# Bromine-doped crystals: substitution energy and density of states near the Fermi level

The table lists substitution energy and density of states near the Fermi level for 9 bromine-doped crystals, calculated with rev-vdW-DF2 in Quantum ESPRESSO.

```
crystal    crystal structure                                                              defect  substitution energy (eV)  DOS within 0.4 eV of the Fermi level (states/eV per atom)
PtTe                    R-3m                                          Br-doped, cell of 28 atoms                       0.2                                                      0.464
NbWMo2S8                Pmm2                                          Br-doped, cell of 24 atoms                      -0.1                                                      0.198
NbWSe2S2               P-6m2                                          Br-doped, cell of 24 atoms                       1.3                                                      0.461
TaMoSe3S                P3m1                                          Br-doped, cell of 24 atoms                       0.9                                                      0.488
TiMoTe3Se               P3m1                                          Br-doped, cell of 24 atoms                       0.4                                                      0.532
TiWTe4                 P-6m2                                          Br-doped, cell of 24 atoms                       0.1                                                      0.438
TaWTe2Se2               P3m1  Br-doped, +2% biaxial strain in the (0001) plane, cell of 24 atoms                      -0.5                                                      0.277
Nb2WMoSe8               Pmm2                                          Br-doped, cell of 24 atoms                      -0.8                                                      0.333
MoTeSe                    Pm                                          Br-doped, cell of 24 atoms                      -0.3                                                      0.350
```

Crystals with a higher density of states near the Fermi level tend to have a higher substitution energy as well. The tendency does not hold for Br-doped TiMoTe3Se compared with Br-doped NbWSe2S2. With density of states near the Fermi level values of 0.532 states/eV per atom and 0.461 states/eV per atom, their substitution energies are 0.4 eV and 1.3 eV, so the substitution energy of Br-doped TiMoTe3Se is lower. Likewise, Br-doped Nb2WMoSe8 has a higher density of states near the Fermi level than Br-doped NbWMo2S8 (0.333 states/eV per atom against 0.198 states/eV per atom) and yet a substitution energy that is lower (-0.8 eV against -0.1 eV).